## Calculated volume per atom and density of crystals of space group Cmmm

Calculations with PBE in VASP gave the volume per atom and density shown below for 14 crystals of space group Cmmm.

| crystal | volume per atom (Å³) | density (g/cm³) |
|---|---|---|
| TlPdN | 18.8 | 9.6 |
| Nd2CdC2 | 18.6 | 7.6 |
| CaYB2 | 27.7 | 2.3 |
| K4Br3 | 57.7 | 1.6 |
| Lu4ZrO | 23.6 | 9.5 |
| NaW | 18.4 | 9.3 |
| SnTe2 | 37.0 | 5.6 |
| Ta5F2 | 15.2 | 14.7 |
| Cs | 135.2 | 1.6 |
| Zr3SeS2 | 22.7 | 5.1 |
| ScAsSe4 | 25.6 | 4.7 |
| Si2N | 11.4 | 3.4 |
| MgCdSe | 29.3 | 4.1 |
| Na3YbGeSe | 35.9 | 3.0 |

The density and the volume per atom tend to move in opposite directions. Where the density is higher, the volume per atom is mostly smaller. The tendency does not hold for Lu4ZrO and Si2N. Although Lu4ZrO has the higher density, 9.5 g/cm³ against 3.4 g/cm³, its volume per atom of 23.6 Å³ is larger than the 11.4 Å³ of Si2N. The higher density of Lu4ZrO compared with Si2N, despite a larger volume per atom, follows from heavier atoms: 134.52 u against 23.39 u on average. Density is the ratio of mean atomic mass to volume per atom. Cs has the largest volume per atom in the table, 135.2 Å³, and Si2N the smallest, 11.4 Å³.